### Summary of band gaps across crystals of space group I4/m that contain oxygen

Calculated band gaps for 8 crystals of space group I4/m that contain oxygen are tabulated here. Method: PBEsol, program: VASP 6.6.1. Structures were relaxed beforehand with PBE. Unlike the other columns, the mean atomic mass needs no calculation: the formula fixes it.

```
crystal    mean atomic mass (u)  band gap (eV)
Sr2ZrHfO6                    54           3.75
Sr2TiSnO6                    44           2.82
Sr2ZrTiO6                    41           2.57
HfTiPb2O6                    74           2.14
TaSn2SbO6                    64           0.56
KRu4O8                       44           0.00
Sr2ZrNbO6                    46           0.00
VO2                          28           0.00
```

Mean band gap: 2.51 eV for the 3 crystals that contain titanium, 0.86 eV for the rest. No clear link between the mean atomic mass and the band gap is visible here.